Bulk modulus and Young's modulus of crystals of space group P3m1 that contain nitrogen

Values of bulk modulus and Young's modulus for 10 crystals of space group P3m1 that contain nitrogen are given below. They were calculated with UPET at the PET-MAD-S 1.6 level.

| crystal | bulk modulus (GPa) | Young's modulus (GPa) |
|---|---|---|
| Hf2TiC2N | 234 | 416.90 |
| ZrWMo4N6 | 295 | 430.94 |
| Ta2VCN2 | 282 | 506.74 |
| ScAlIn4As4N2 | 73 | 66.69 |
| HfW2MoN4 | 314 | 463.59 |
| TaNb2VN4 | 282 | 522.69 |
| Al2Ga3BiN6 | 166 | 126.69 |
| AlGa2In3As3N3 | 89 | 98.29 |
| Al5BP2N4 | 156 | 234.11 |
| TaAl2WN4 | 240 | 309.25 |

The highest Young's modulus is found for TaNb2VN4, with 522.69 GPa. The lowest is found for ScAlIn4As4N2, with 66.69 GPa. In most cases, the crystal with the higher Young's modulus also has the higher bulk modulus. Compare TaNb2VN4 with HfW2MoN4. The Young's modulus is 522.69 GPa for TaNb2VN4 and 463.59 GPa for HfW2MoN4. The bulk modulus is 282 GPa for TaNb2VN4 and 314 GPa for HfW2MoN4, so TaNb2VN4 has the lower bulk modulus despite its higher Young's modulus.